**Refractive index at 193 nm and refractive index at 589 nm of crystals of two elements**

Calculated refractive index at 193 nm and refractive index at 589 nm for 11 crystals of two elements (r2SCAN, VASP).

```
crystal  structure  refractive index at 193 nm  refractive index at 589 nm
PbSe     rock salt                       0.816                         5.5
HgS       P6_3/mmc                       1.569                         2.6
BaO      NiAs type                       2.283                         2.1
TiSe2         Pbcn                       0.988                         3.1
ZrN      rock salt                       2.592                         0.2
PbTe     NiAs type                       0.587                         6.3
NiGe          Pnma                       1.216                         3.3
Al4C3         R-3m                       2.424                         2.8
Au3Sn         Imm2                       1.269                         2.0
SiN2          Pa-3                       2.874                         2.3
AlAs      wurtzite                       1.490                         3.2
```

Of all entries, SiN2 shows the highest refractive index at 193 nm (2.874) and PbTe the lowest (0.587). In crystals whose refractive index at 589 nm is higher, the refractive index at 193 nm is mostly lower. Compare Al4C3 with Au3Sn: Al4C3 has the higher refractive index at 589 nm (2.8 against 2.0) but the higher refractive index at 193 nm (2.424 against 1.269).